### Calculated net spin moments per atom of crystals of space group P4/mmm that contain oxygen

CP2K calculations with PBE provided the net spin moments per atom of the 11 crystals of space group P4/mmm that contain oxygen in the table. Structural relaxation preceded these calculations and was performed with PBEsol. The mean atomic mass given in the table derives from the formula alone.

```
crystal	mean atomic mass (u)	net moment per atom (μB)
LiMg14MnO16	20.6	0.12
Sr2VFeO6	37.8	0.33
Sr2ZrVO6	41.3	0.10
Sr2CaRu3O9	44.2	0.00
Sr2MnSnO6	44.5	0.30
BaSr2Ru3O9	50.7	0.00
Sr2TaFeO6	50.8	0.39
VPb2AsO6	63.6	0.11
VPb2SbO6	68.3	0.16
Sr2Ir2O5	71.1	0.16
VPb2BiO6	77.0	0.10
```

The values show no systematic dependence of the net spin moment per atom on the mean atomic mass. For VPb2AsO6 0.11 μB, VPb2SbO6 0.16 μB, VPb2BiO6 0.10 μB, which differ only in one element taken from successive periods of the same group, the net spin moment per atom varies without a steady trend.